# Computed density, formation energy and volume per atom of crystals of space group P-6

Using PBE in VASP 6.6.1, we calculated the density, formation energy and volume per atom of 9 crystals of space group P-6, which the table below summarizes. Unlike the other columns, the mean atomic mass is derived from the formula rather than calculated.

```
crystal       density (g/cm³)  mean atomic mass (u)  formation energy (eV/atom)  volume per atom (Å³)
Pt6SiGe2                15.93                   149                      −0.434                15.565
Pd3Pt3Si2Ge             12.70                   115                      −0.644                15.011
Ta2Nb2RuMoN6             9.97                    69                      −0.543                11.498
Pd6SiGe2                 9.87                    90                      −0.575                15.183
Pd4SiGe                  9.77                    88                      −0.621                14.906
Co3Pd3Si2Ge              8.82                    69                      −0.419                13.075
Ni3Pd3Si2Ge              8.78                    69                      −0.571                13.116
Ni6SiGe2                 8.22                    58                      −0.380                11.800
Zr5TiO6                  6.58                    50                      −2.640                12.611
```

Pt6SiGe2 has the largest volume per atom in the table, and Ta2Nb2RuMoN6 has the smallest volume per atom. The volume per atom mostly increases together with the mean atomic mass. Ta2Nb2RuMoN6 departs from this trend. Its mean atomic mass is higher than that of Zr5TiO6 (69 u against 50 u), yet its volume per atom is smaller (11.498 Å³ against 12.611 Å³). For the 5 crystals that contain palladium, the mean volume per atom is 14.258 Å³. The remaining crystals average 12.869 Å³.